Calculated band gap and static permittivity for crystals of three elements

For 7 crystals of three elements, band gap and static permittivity were calculated with r2SCAN, using the unnamed plane-wave code. The table gives the results.

```
crystal  structure  band gap (eV)  static relative permittivity
Cd4SeS3      P-43m           1.38                             9
Ca2MgN2         Cc           1.38                            16
SrSnO3        R-3c           2.56                            21
ZnGeO3         R3c           2.46                            18
Si2SnN4         Pm           2.60                            10
Al2BN3      P6_3mc           4.95                            11
MgSiP2       I-42d           1.62                            10
```

Of all entries, SrSnO3 shows the highest static permittivity (21) and Cd4SeS3 the lowest (9). In this table, static permittivity and band gap show no clear relation.